Here we look at 16 crystals that contain titanium. Their Fermi velocity and c-axis Drude plasma energy were calculated with PBE, using VASP, and are collected in the table.

```
crystal  structure  mean Fermi velocity (×10⁵ m/s)  c-axis Drude plasma energy (eV)
TiNbCN         R3m                            6.15                            4.936
ZrTiN2       P-6m2                            4.08                            5.746
TiTaGe2       R-3m                            3.98                            3.875
TiNbSi2     P4/mmm                            3.75                            3.991
TiNi        P4/mmm                            3.20                            5.944
LiTiS2        R-3m                            3.17                            1.196
TiAl      I4_1/amd                            3.04                            3.014
TiAlN2       P-4m2                            2.94                            2.638
Ti2N          R-3m                            2.91                            4.676
TiNbAl2       R-3m                            2.88                            3.888
Ti2AlRh     P4/mmm                            2.82                            3.591
TiAlP2       P-4m2                            2.20                            2.215
Ti2AlRu     P4/mmm                            2.15                            2.967
TiAlAs2      P-4m2                            2.02                            1.868
Ti2AlCo        R3m                            1.99                            2.280
TiAlSb2      P-4m2                            1.59                            1.430
```

On the whole, a higher c-axis Drude plasma energy goes with a higher Fermi velocity in this table. Not every pair follows this. Although Ti2AlRu has a higher c-axis Drude plasma energy than LiTiS2 (2.967 eV against 1.196 eV), its Fermi velocity is lower (2.15 ×10⁵ m/s against 3.17 ×10⁵ m/s). The 9 crystals that contain aluminium have a mean c-axis Drude plasma energy of 2.655 eV. The others have a mean of 4.338 eV.